Using VASP with PBE, the density and mean nearest-neighbour distance were computed for 17 crystals of space group R3m. The table below summarises the results. The mean atomic mass did not come from the calculations. It was obtained directly from the formula of each crystal.

```json
[
  {"crystal": "Pb5Te4S", "mean atomic mass (u)": 157.8, "density (g/cm³)": 5.925, "mean nearest-neighbour distance (Å)": 3.017},
  {"crystal": "ZrHfW3Mo", "mean atomic mass (u)": 152.9, "density (g/cm³)": 13.734, "mean nearest-neighbour distance (Å)": 2.844},
  {"crystal": "SiSn5Pb4", "mean atomic mass (u)": 145.0, "density (g/cm³)": 6.412, "mean nearest-neighbour distance (Å)": 2.863},
  {"crystal": "Zn2Cd3Hg2Te7", "mean atomic mass (u)": 125.9, "density (g/cm³)": 6.061, "mean nearest-neighbour distance (Å)": 2.793},
  {"crystal": "Zn5Hg2Te6S", "mean atomic mass (u)": 109.0, "density (g/cm³)": 6.003, "mean nearest-neighbour distance (Å)": 2.651},
  {"crystal": "MgIrAs2", "mean atomic mass (u)": 91.6, "density (g/cm³)": 6.344, "mean nearest-neighbour distance (Å)": 2.426},
  {"crystal": "MgHg4O5", "mean atomic mass (u)": 90.7, "density (g/cm³)": 8.828, "mean nearest-neighbour distance (Å)": 2.158},
  {"crystal": "Al2BiAs", "mean atomic mass (u)": 84.5, "density (g/cm³)": 4.989, "mean nearest-neighbour distance (Å)": 2.565},
  {"crystal": "Ga3In4As6P", "mean atomic mass (u)": 82.1, "density (g/cm³)": 5.111, "mean nearest-neighbour distance (Å)": 2.548},
  {"crystal": "GaCuAg", "mean atomic mass (u)": 80.4, "density (g/cm³)": 8.558, "mean nearest-neighbour distance (Å)": 2.634},
  {"crystal": "GaInSbN", "mean atomic mass (u)": 80.1, "density (g/cm³)": 5.913, "mean nearest-neighbour distance (Å)": 2.212},
  {"crystal": "Ga2In3AsP4", "mean atomic mass (u)": 68.3, "density (g/cm³)": 4.570, "mean nearest-neighbour distance (Å)": 2.489},
  {"crystal": "Y2Ni3AsCl", "mean atomic mass (u)": 66.3, "density (g/cm³)": 6.125, "mean nearest-neighbour distance (Å)": 2.469},
  {"crystal": "HfGe2N4", "mean atomic mass (u)": 54.3, "density (g/cm³)": 7.821, "mean nearest-neighbour distance (Å)": 1.992},
  {"crystal": "VGaGeC", "mean atomic mass (u)": 51.3, "density (g/cm³)": 5.462, "mean nearest-neighbour distance (Å)": 2.109},
  {"crystal": "Al5As2P2N", "mean atomic mass (u)": 36.1, "density (g/cm³)": 3.040, "mean nearest-neighbour distance (Å)": 2.264},
  {"crystal": "Si7Ge", "mean atomic mass (u)": 33.7, "density (g/cm³)": 2.688, "mean nearest-neighbour distance (Å)": 2.372}
]
```

The largest mean nearest-neighbour distance in the table was that of Pb5Te4S (3.017 Å), and the smallest was that of HfGe2N4 (1.992 Å). A larger mean nearest-neighbour distance was usually found in the crystals whose mean atomic mass was higher. Compared with Ga2In3AsP4, MgHg4O5 had a higher mean atomic mass, 90.7 u against 68.3 u, and yet a smaller mean nearest-neighbour distance, 2.158 Å against 2.489 Å, contrary to the tendency. Calculations of this type could not tell whether each of the crystals was possible to make, and a number of them existed only on paper.